For 16 crystals of two elements, the volume per atom and density below were calculated with PBE in GPAW 26.7.0. Only the mean atomic mass is taken from the formula. The calculations do not supply it.

| crystal | volume per atom (Å³) | density (g/cm³) | mean atomic mass (u) |
|---|---|---|---|
| Li2P3 (C2/m) | 19.2 | 1.84 | 21 |
| Si3C (R3) | 15.0 | 2.67 | 24 |
| MoO3 (P4/nmm) | 14.8 | 4.03 | 36 |
| Cu2S (F-43m) | 14.9 | 5.90 | 53 |
| Al13Os4 (C2/m) | 15.6 | 6.97 | 65 |
| IrO2 (rutile) | 10.8 | 11.46 | 75 |
| NbCu (P4/mmm) | 15.1 | 8.62 | 78 |
| HfGa8 (I4/mmm) | 18.3 | 7.43 | 82 |
| TiTe (zinc blende) | 32.2 | 4.52 | 88 |
| GeSn (Pmma) | 30.0 | 5.30 | 96 |
| TaV (P2_1/m) | 16.1 | 11.98 | 116 |
| In5Bi3 (I4/mcm) | 29.6 | 8.43 | 150 |
| InAu (Cmmm) | 21.7 | 11.93 | 156 |
| HgTe (P3_121) | 33.5 | 8.25 | 164 |
| PbSb (rock salt) | 32.2 | 8.49 | 164 |
| Au5Bi (R32) | 20.2 | 16.38 | 199 |

Crystals with a higher density mostly have a higher mean atomic mass. An exception: IrO2 has a higher density than GeSn (11.46 g/cm³ against 5.30 g/cm³), and still its mean atomic mass of 75 u is lower than that of GeSn, 96 u. Density is mean atomic mass over volume per atom. The atoms of GeSn are heavier than those of IrO2, but its volume per atom, 30.0 Å³ against 10.8 Å³, is larger by more, so GeSn is the less dense.